**Effective electron mass, band gap and mean nearest-neighbour distance in a set of crystals of two elements**

The table lists the effective electron mass, band gap and mean nearest-neighbour distance of 6 crystals of two elements, calculated with SCAN in VASP 6.6.1.

```
crystal  structure  electron mass (mₑ)  band gap (eV)  mean nearest-neighbour distance (Å)
PbSe     rock salt                 0.1           0.57                               3.0749
SiS2        P3_221                 0.6           2.85                               2.1344
Si13C           R3                 0.3           0.93                               2.1897
SiO2        rutile                 0.4           6.48                               1.7595
B6O           R-3m                 0.3           2.15                               1.5724
HfO2        Pca2_1                 2.0           4.91                               2.0402
```

SiO2 has the largest band gap in the table, 6.48 eV, and PbSe has the smallest, 0.57 eV. Crystals with a larger effective electron mass mostly have a larger band gap as well. SiS2 goes against this tendency: its effective electron mass is larger than that of SiO2 (0.6 mₑ against 0.4 mₑ), yet its band gap is smaller (2.85 eV against 6.48 eV). On average, the band gap is 4.51 eV for the 3 crystals that contain oxygen and 1.45 eV for the rest.